Calculated maximum atomic spin moment and electron affinity of single layers

We consider 7 single layers. For each of them, maximum atomic spin moment and electron affinity were calculated with PBEsol, using VASP 6.6.1. The geometries used here come from an earlier relaxation with PBE.

```
crystal	max. spin moment of an atom (μB)	electron affinity (eV)
MgMnZn2Cl8	4.42	4.357
MnZnCl4	4.42	4.590
MnPS3	4.28	5.269
MnPO3	4.47	5.437
CrSBr	2.92	5.468
CrCoS2Br2	2.79	5.694
Cr3CoS4Br4	2.88	5.726
```

Compare any two crystals in the table. In most cases, the one with the larger maximum atomic spin moment has the smaller electron affinity. An exception to the trend: MnPO3 has a larger maximum atomic spin moment than MgMnZn2Cl8 (4.47 μB against 4.42 μB), but a larger electron affinity (5.437 eV against 4.357 eV).